Films with (10-10) faces: maximum atomic spin moment and density of states near the Fermi level

We calculated the maximum atomic spin moment and density of states near the Fermi level of 6 films with (10-10) faces. The method was PBE, and the program was GPAW.

| crystal | crystal structure | film | max. spin moment of an atom (μB) | DOS within 0.2 eV of the Fermi level (states/eV per atom) |
|---|---|---|---|---|
| CoRh(10-10) | NiAs type | 9.2 Å | 1.938 | 1.334 |
| Ti9Ta2(10-10) | – | 14 Å, Ta at the surface | 0.123 | 1.202 |
| FeNi(10-10) | R-3m | 5.1 Å | 2.877 | 1.101 |
| FeSe(10-10) | NiAs type | 13.3 Å | 2.621 | 1.082 |
| MnFeTe2(10-10) | P-3m1 | 3.6 Å | 3.752 | 0.922 |
| NbMnAs2(10-10) | – | 9 Å, As at the surface | 3.311 | 0.746 |

Crystals with a larger maximum atomic spin moment tend to have a lower density of states near the Fermi level. The trend is not strict. An example against the trend is CoRh(10-10). Its maximum atomic spin moment of 1.938 μB exceeds the 0.123 μB of Ti9Ta2(10-10). Its density of states near the Fermi level of 1.334 states/eV per atom is nonetheless higher than that of Ti9Ta2(10-10), which is 1.202 states/eV per atom. The density of states near the Fermi level of CoRh(10-10) is the highest in this set, at 1.334 states/eV per atom. At the other end, NbMnAs2(10-10) has a density of states near the Fermi level of 0.746 states/eV per atom.